The table below lists the density of states near the Fermi level and maximum atomic spin moment of 12 point defects in crystals that contain manganese, all calculated with r2SCAN in VASP 6.6.1. Structural relaxation was done in a separate step with PBEsol, ahead of these calculations.

\begin{tabular}{lrrrr}
\hline
crystal & crystal structure & defect & DOS within 0.4 eV of the Fermi level (states/eV per atom) & max. spin moment of an atom (μB) \\
\hline
MnPtSb & half-Heusler & 25\% Zn & 0.188 & 4.20 \\
MnAl2FeRh4 & P4/mmm & Mn-on-Al antisite (site 2 of 2), cell of 32 atoms & 0.253 & 3.85 \\
CaMg14Mn & Amm2 & Mg vacancy (site 6 of 7), cell of 31 atoms & 0.433 & 4.12 \\
MnNi2Sb & Heusler & Mn-on-Ni antisite, cell of 32 atoms & 0.500 & 3.85 \\
MnZn & CsCl type & 25\% Ni & 0.508 & 3.55 \\
MnFeNi6 & P4/mmm & 16.7\% Li, −2\% biaxial strain in the (001) plane & 0.515 & 3.69 \\
MnSe2 & Pa-3 & Mn vacancy, cell of 23 atoms & 0.561 & 3.52 \\
MnNiP & P-62m & 16.7\% Cu & 0.581 & 2.98 \\
SrMn2As2 & P-3m1 & P-doped, cell of 30 atoms & 0.702 & 3.17 \\
Mn3AlC & Pm-3m & 12.5\% B & 0.704 & 2.38 \\
MnCoNi6 & P4/mmm & Co vacancy, cell of 31 atoms & 0.771 & 3.63 \\
Mn3Pt & Cu3Au type & Co-doped, cell of 32 atoms & 1.009 & 3.46 \\
\hline
\end{tabular}

The highest density of states near the Fermi level belongs to Co-doped Mn3Pt and the lowest density of states near the Fermi level to MnPtSb with 25% Zn, with 1.009 states/eV per atom and 0.188 states/eV per atom respectively. Sorting the table by density of states near the Fermi level shows that the maximum atomic spin moment mostly goes the other way, so a higher density of states near the Fermi level tends to go with a smaller maximum atomic spin moment. An exception to this trend shows up with the Co vacancy in MnCoNi6 and MnNiP with 16.7% Cu. Although the Co vacancy in MnCoNi6 has the higher density of states near the Fermi level of the two (0.771 states/eV per atom against 0.581 states/eV per atom), its maximum atomic spin moment is larger, at 3.63 μB against 2.98 μB. Co-doped Mn3Pt and Mn3AlC with 12.5% B break the pattern as well: Co-doped Mn3Pt has the higher density of states near the Fermi level (1.009 states/eV per atom against 0.704 states/eV per atom), yet its maximum atomic spin moment is larger than that of Mn3AlC with 12.5% B (3.46 μB against 2.38 μB).